### The bulk modulus, estimated Vickers hardness and formation energy of crystals that contain antimony

This section turns to 19 crystals that contain antimony, whose bulk modulus, estimated Vickers hardness and formation energy were computed with PET-OMAD-S+D3(BJ) as implemented in UPET 0.3.1 and are listed in the table that follows.

| crystal | bulk modulus (GPa) | estimated Vickers hardness (GPa) | formation energy (eV/atom) |
|---|---|---|---|
| Ga6SbAsP4 (Cm) | 75 | 6.41 | -0.29 |
| Ga4SbAs2P (P-42m) | 68 | 5.66 | -0.21 |
| Al2BSbAs2 (I-4m2) | 77 | 5.59 | 0.10 |
| Ga3SbAsP (Imm2) | 68 | 5.33 | -0.20 |
| Al5GaSb2P4 (Cm) | 73 | 5.14 | -0.29 |
| Al3SbP2 (P3m1) | 73 | 4.96 | -0.29 |
| Al2SbAs (P-4m2) | 62 | 4.92 | -0.17 |
| Al2GaSbAs2 (I-4m2) | 64 | 4.87 | -0.19 |
| Al3GaSb2As2 (Pm) | 62 | 4.78 | -0.18 |
| AlSb (zinc blende) | 56 | 4.57 | -0.03 |
| Al2In2SbAs2P (P1) | 62 | 4.27 | -0.18 |
| Ga2In2SbAsP2 (Cm) | 63 | 4.12 | -0.12 |
| In6SbAs3P2 (P31m) | 59 | 3.74 | -0.10 |
| In4SbAs2P (P-42m) | 57 | 3.66 | -0.08 |
| In6SbAs4P (Pm) | 57 | 3.61 | -0.09 |
| GaInSb2 (Ima2) | 50 | 3.49 | -0.01 |
| In6Sb2AsP3 (P31m) | 58 | 3.43 | -0.06 |
| In2SbAs (P-4m2) | 53 | 3.38 | -0.04 |
| GaIn2Sb3 (Imm2) | 47 | 3.25 | -0.01 |

For the 11 crystals that contain phosphorus, the formation energy averages -0.17 eV/atom, whereas for the remaining crystals it averages -0.07 eV/atom. Looking across the table, the bulk modulus is mostly lower where the formation energy is higher, even if this does not hold for every pair of crystals. The comparison between Al2BSbAs2 and Al2SbAs does not fit this picture. The formation energy of Al2BSbAs2 is 0.10 eV/atom, higher than the -0.17 eV/atom of Al2SbAs, but the bulk modulus of Al2BSbAs2 is higher, at 77 GPa compared with 62 GPa.